**Computed effective electron mass, minimum direct gap and Young's modulus for crystals that contain bismuth**

We used the unnamed code with PBE to calculate the effective electron mass, minimum direct gap and Young's modulus of 11 crystals that contain bismuth. The table shows the values.

| crystal | structure | electron mass (mₑ) | minimum direct gap (eV) | Young's modulus (GPa) |
|---|---|---|---|---|
| LiBiO3 | R-3c | 0.541 | 0.67 | 156 |
| V3Bi3N8 | Pm | 0.854 | 0.78 | 57 |
| Ca4BiPO | I4mm | 0.261 | 1.21 | 83 |
| NaLi2Bi3S6 | C2/m | 0.261 | 1.48 | 57 |
| LiGe2BiO6 | P4/mmm | 0.207 | 1.69 | 235 |
| KBiO2 | R-3m | 0.352 | 1.72 | 94 |
| AlBiO3 | cubic perovskite | 0.198 | 1.97 | 286 |
| Al3BiO6 | R3 | 0.631 | 2.82 | 222 |
| Li2BiAsF12 | P-1 | 2.021 | 2.83 | 26 |
| Ca2NbBiO6 | Amm2 | 0.938 | 3.24 | 36 |
| Sr2NbBiO6 | Amm2 | 1.360 | 3.40 | 35 |

Crystals with a larger effective electron mass mostly have a lower Young's modulus. For Al3BiO6 and NaLi2Bi3S6 the order is not as expected. Al3BiO6 has a larger effective electron mass (0.631 mₑ against 0.261 mₑ) and a higher Young's modulus (222 GPa against 57 GPa). Of all entries, AlBiO3 has the highest Young's modulus (286 GPa). Li2BiAsF12 has the lowest (26 GPa). For the 8 crystals that contain oxygen, the mean Young's modulus is 143 GPa, against 47 GPa for the rest. Some of these crystals exist only on paper. The calculations do not show whether all of them can be made.